The values below are calculated, not measured. They give the elastic constant C12, longitudinal speed of sound and shear modulus of 10 crystals that contain mercury, from PET-OMat-S+D3(BJ) runs in UPET 0.3.1. The mean atomic mass needs no calculation. The formula fixes it.

| crystal | C12 (GPa) | longitudinal speed of sound (km/s) | shear modulus (GPa) | mean atomic mass (u) |
|---|---|---|---|---|
| Hg2SeS (P3m1) | 44 | 3.0 | 15 | 128.1 |
| Cd3HgTe3S (R3m) | 33 | 2.9 | 13 | 119.1 |
| Cd2HgTe3 (P3m1) | 31 | 2.9 | 11 | 134.7 |
| Zn3HgS4 (P3m1) | 52 | 4.5 | 27 | 65.6 |
| ZnCdHgTe3 (P3m1) | 34 | 3.0 | 14 | 126.9 |
| Zn3HgSe4 (P3m1) | 44 | 3.8 | 22 | 89.1 |
| HgCdTe2 (R3m) | 32 | 2.9 | 12 | 142.1 |
| Zn3HgTe4 (P3m1) | 35 | 3.3 | 18 | 113.4 |
| Hg3Te2Se (P3m1) | 31 | 2.7 | 12 | 156.0 |
| Hg6TeS5 (P31m) | 45 | 3.0 | 12 | 124.3 |

The series Zn3HgS4 52 GPa, Zn3HgSe4 44 GPa, Zn3HgTe4 35 GPa replaces one element by heavier members of its group. The elastic constant C12 falls each time. In most cases, a crystal with a higher longitudinal speed of sound also has a higher elastic constant C12. This is a tendency, not a law. Compare Zn3HgTe4 and Hg6TeS5: longitudinal speed of sound 3.3 km/s and 3.0 km/s, elastic constant C12 35 GPa and 45 GPa. Here the crystal with the higher longitudinal speed of sound has the lower elastic constant C12, against the trend. Group the crystals that contain tellurium. There are 7 of them, with a mean elastic constant C12 of 34 GPa. The others average 47 GPa.